What follows is a set of 13 crystals that contain cadmium, with the elastic constant C13, formation energy, density and elastic constant C44 of each worked out by calculation with PBE in VASP.

```
crystal      structure  C13 (GPa)  formation energy (eV/atom)  density (g/cm³)  C44 (GPa)
CdC6            P6/mmm      -0.18                       -0.03             2.32       0.09
HgCdTe2          P-4m2      29.34                       -0.31             6.44      18.41
ZnCd2HgTe4        P3m1      22.65                       -0.36             5.99      11.88
ZnCdTe2           P3m1      22.94                       -0.44             5.48      13.84
ZnCd2Te3          P3m1      23.84                       -0.44             5.48      13.38
MgZnCd2Te4         I-4      30.58                       -0.56             5.04      20.03
Mg3Zn2CdTe6       P3m1      23.38                       -0.65             4.52      12.25
Zn3CdSe2S2        P3m1      35.74                       -0.68             4.73      20.61
Zn5CdSeS5         P3m1      37.68                       -0.74             4.33      23.55
MgCd3SeS3         P3m1      36.49                       -0.81             4.24      14.58
Ca2ZnCdSe4      P4/mmm      29.35                       -1.16             4.88      22.31
LiCdPO4            I-4      49.22                       -2.06             3.69      27.40
Cs2CdF4         I4/mmm      19.98                       -2.53             4.82       9.48
```

The elastic constant C44 and the elastic constant C13 move together for most of these crystals, a higher elastic constant C44 generally coming with a higher elastic constant C13. One pair that breaks the pattern is Ca2ZnCdSe4 and MgCd3SeS3. Although Ca2ZnCdSe4 has a higher elastic constant C44 (22.31 GPa, compared with 14.58 GPa for MgCd3SeS3), its elastic constant C13 is lower (29.35 GPa, compared with 36.49 GPa).